For 6 films that contain silver, surface energy and minimum direct gap were calculated with PBE using VASP. The results are listed below.

```
crystal	crystal structure	film	surface energy (J/m²)	minimum direct gap (eV)
Ba2AgAuBi2(11-20)	P-6m2	10.0 Å	0.53	0.317
Li4CuAgSb2(11-20)	R3m	4.6 Å	0.45	0.377
Ag2SO4(001)	Fddd	9.2 Å	0.30	1.480
AgHF2(10-10)	R-3m	5.6 Å	0.24	1.065
AgInTe2(100)	P-42_1m	3.7 Å	0.18	0.723
NaAgBrCl(11-20)	R3m	4.1 Å	0.11	3.092
```

The table shows a tendency for surface energy to be lower where minimum direct gap is larger. An exception: Ag2SO4(001) has a minimum direct gap of 1.480 eV against 0.723 eV for AgInTe2(100), so the larger value, but a surface energy of 0.30 J/m² against 0.18 J/m², which is higher. Values of surface energy range from 0.11 J/m² for NaAgBrCl(11-20) to 0.53 J/m² for Ba2AgAuBi2(11-20).